### Calculated maximum gap near the Fermi level and maximum atomic spin moment for point defects in crystals that contain zinc

For 16 point defects in crystals that contain zinc, the maximum gap near the Fermi level and maximum atomic spin moment given below were calculated with HSEsol using VASP. A relaxation with PBE preceded these calculations and fixed the structures.

| crystal | crystal structure | defect | max. gap near the Fermi level (eV) | max. spin moment of an atom (μB) |
|---|---|---|---|---|
| Mg3Zn2O5 | C2/m | Zn vacancy, cell of 29 atoms | 3.5 | 0.4 |
| MgZnO2 | P3m1 | 4.17% N | 1.8 | 0.5 |
| CdZnS2 | P3m1 | Cd vacancy, cell of 35 atoms | 1.9 | 0.3 |
| Mn3Zn2O8 | P6_3mc | Ag-doped, cell of 26 atoms | 1.0 | 3.0 |
| ZnSnBr6 | – | Al-doped, sheet, cell of 32 atoms | 2.6 | 0.1 |
| Mg2ZnO3 | P-3m1 | Zn vacancy, cell of 23 atoms | 4.3 | 0.3 |
| ZnBeTeSe | P3m1 | Li-doped, cell of 36 atoms | 1.7 | 0.1 |
| ZnBeO2 | P3m1 | Zn vacancy, cell of 35 atoms | 3.0 | 0.5 |
| MgZn5O6 | Cm | Zn vacancy (site 4 of 5), cell of 23 atoms | 1.7 | 0.5 |
| ZnCdSeS | P3m1 | N-doped, −1% biaxial strain in the (0001) plane, cell of 36 atoms | 1.5 | 0.2 |
| Mg3ZnO4 | R-3m | Mg vacancy (site 2 of 2), cell of 31 atoms | 4.2 | 0.3 |
| InGaZnO4 | R3m | N-doped, cell of 28 atoms | 1.2 | 0.5 |
| ZnIn2O4 | spinel | In vacancy, cell of 27 atoms | 0.7 | 0.4 |
| MgZn3Te4 | P-43m | Mg vacancy, cell of 31 atoms | 1.5 | 0.2 |
| Zn3CdO4 | P3m1 | Cd vacancy, cell of 31 atoms | 0.8 | 0.6 |
| Y3ZnTlP4 | P-43m | Pb-doped, cell of 36 atoms | 1.0 | 0.1 |

The largest maximum gap near the Fermi level belongs to the Zn vacancy in Mg2ZnO3, at 4.3 eV. The smallest belongs to the In vacancy in ZnIn2O4, at 0.7 eV. Knowing the maximum gap near the Fermi level of a crystal in this table says little about its maximum atomic spin moment. Of the crystals listed, 6 contain magnesium. Their mean maximum gap near the Fermi level is 2.8 eV, compared with 1.5 eV for the others.